**Point defects in crystals that contain boron: maximum atomic spin moment and gap between filled and empty levels**

The values in the following table are maximum atomic spin moment and gap between filled and empty levels for 7 point defects in crystals that contain boron, all computed with PBE0@PBE in GPAW 26.7.0. The structures used here come from earlier relaxations with r2SCAN.

| crystal | crystal structure | defect | max. spin moment of an atom (μB) | gap between filled and empty levels (eV) |
|---|---|---|---|---|
| BPO4 | I-4 | B vacancy, cell of 47 atoms | 0.354 | 2.723 |
| Na3BN2 | P2_1/c | B interstitial, cell of 25 atoms | 0.082 | 2.246 |
| BAsO4 | I-4 | B-on-As antisite, cell of 30 atoms | 0.281 | 3.213 |
| AlBN2 | P3m1 | Si-doped, cell of 36 atoms | 0.121 | 2.197 |
| NaMgBO3 | C2/c | 16.7% Ge | 0.192 | 2.703 |
| BAs | – | As vacancy, sheet, cell of 31 atoms | 0.163 | 1.746 |
| BN | wurtzite | B interstitial, cell of 49 atoms | 0.151 | 2.505 |

On the whole, the gap between filled and empty levels rises with the maximum atomic spin moment: where the maximum atomic spin moment is larger, the gap between filled and empty levels is mostly larger too. The tendency does not hold for the As vacancy in BAs and the B interstitial in Na3BN2. Although the As vacancy in BAs has the larger maximum atomic spin moment, 0.163 μB compared with 0.082 μB, its gap between filled and empty levels of 1.746 eV is smaller than the 2.246 eV of the B interstitial in Na3BN2.